For 14 crystals of space group C2, effective hole mass, Young's modulus, formation energy and bulk modulus were calculated with PBEsol, using the unnamed code. The results are tabulated below. Calculations like these say nothing about synthesis. Some of the crystals listed exist only on paper.

| crystal | hole mass (mₑ) | Young's modulus (GPa) | formation energy (eV/atom) | bulk modulus (GPa) |
|---|---|---|---|---|
| Mg2Si2As3P | 0.2 | 74 | -0.320 | 65.3 |
| Mg3ZnHg2O6 | 0.3 | 73 | -1.626 | 112.6 |
| LaYNb2O8 | 1.8 | 157 | -3.218 | 140.8 |
| Zn2Cd2Te3Se | 0.2 | 50 | -0.437 | 48.3 |
| SiGe2SnO8 | 3.3 | 40 | -1.870 | 14.1 |
| Y2TaNbO8 | 1.8 | 190 | -3.294 | 159.7 |
| SiGe3O8 | 2.8 | 53 | -1.946 | 17.8 |
| Zn2Ge2SbP3 | 0.2 | 109 | -0.118 | 73.1 |
| Al2Ag2TeSe3 | 0.3 | 49 | -0.494 | 57.9 |
| Ga2CuAgTe2S2 | 0.1 | 62 | -0.348 | 62.4 |
| MgZnSi2Sb2As2 | 0.1 | 73 | -0.067 | 57.7 |
| Cd2Ge2AsP3 | 0.1 | 90 | -0.086 | 70.1 |
| GaPSe2S2 | 0.6 | 37 | -0.350 | 22.5 |
| Be2Cd2Te3Se | 0.2 | 65 | -0.418 | 52.8 |

MgZnSi2Sb2As2 has the highest formation energy, -0.067 eV/atom. Y2TaNbO8 has the lowest, -3.294 eV/atom. A larger effective hole mass generally goes with a lower formation energy, though not in every case. Compare SiGe2SnO8 and Y2TaNbO8: effective hole mass is 3.3 mₑ and 1.8 mₑ, formation energy is -1.870 eV/atom and -3.294 eV/atom. So SiGe2SnO8 has the larger effective hole mass but the higher formation energy. The 5 crystals that contain oxygen have a mean formation energy of -2.391 eV/atom. The others average -0.293 eV/atom.